Listed below are the minimum optical phonon frequency, mean nearest-neighbour distance and electronic permittivity of 7 crystals of four elements. The numbers come from calculations with PBE as the method and VASP as the code. The mean atomic mass in the table is not a calculated result but follows directly from the formula.

```
crystal	structure	min. optical phonon at Γ (cm⁻¹)	mean nearest-neighbour distance (Å)	electronic relative permittivity	mean atomic mass (u)
ZrSnPb2O6	P4mm	-63.3	2.164	6.00	72.0
Sr2TiSnO6	P4mm	-104.9	2.107	4.73	43.8
Li2TaNbO6	P4/m	-218.4	2.064	5.87	38.4
BaMgTi2O6	Amm2	-68.9	1.954	5.00	35.3
TiSi2SnO8	Pmmm	-157.7	1.848	4.86	29.2
MgSi2SnO7	C2	106.6	1.717	3.21	28.3
CaSnB2O6	R-3	164.4	1.559	3.29	27.6
```

Crystals with a higher mean atomic mass tend to have a higher electronic permittivity as well. The mean atomic mass of Sr2TiSnO6 is higher than that of BaMgTi2O6, 43.8 u compared with 35.3 u, and still its electronic permittivity is lower: 4.73 for Sr2TiSnO6, 5.00 for BaMgTi2O6. In the electronic permittivity column, the top value is found for ZrSnPb2O6 and the bottom value for MgSi2SnO7, 6.00 and 3.21 respectively. In the phonon table, negative frequencies stand for imaginary ones. An imaginary frequency means that the structure is not stable in this form.